Table of density of states near the Fermi level and density of states at the Fermi level for crystals that contain nitrogen

Calculations with PBEsol in FLEUR MaX-R8.1 gave the density of states near the Fermi level and density of states at the Fermi level of the 7 crystals that contain nitrogen listed here. The crystal structures had been relaxed beforehand with PBE. Unlike the other columns, the mean atomic mass was derived from the formula rather than calculated.

```
crystal          DOS within 0.2 eV of the Fermi level (states/eV per atom)  mean atomic mass (u)  DOS at the Fermi level (states/eV per atom)
TaN (WC type)                                                        0.036                 97.48                                        0.034
NbN (WC type)                                                        0.117                 53.46                                        0.114
NbN (wurtzite)                                                       0.300                 53.46                                        0.290
Zr2Hf3N5 (C2/m)                                                      0.329                 78.80                                        0.312
WN (WC type)                                                         0.517                 98.92                                        0.506
MoN (WC type)                                                        0.550                 54.98                                        0.542
HfN (WC type)                                                        0.779                 96.25                                        0.881
```

Every crystal held the same place in the order of density of states near the Fermi level as in the order of density of states at the Fermi level. The highest density of states at the Fermi level was calculated for HfN, at 0.881 states/eV per atom, and the lowest density of states at the Fermi level for TaN, at 0.034 states/eV per atom.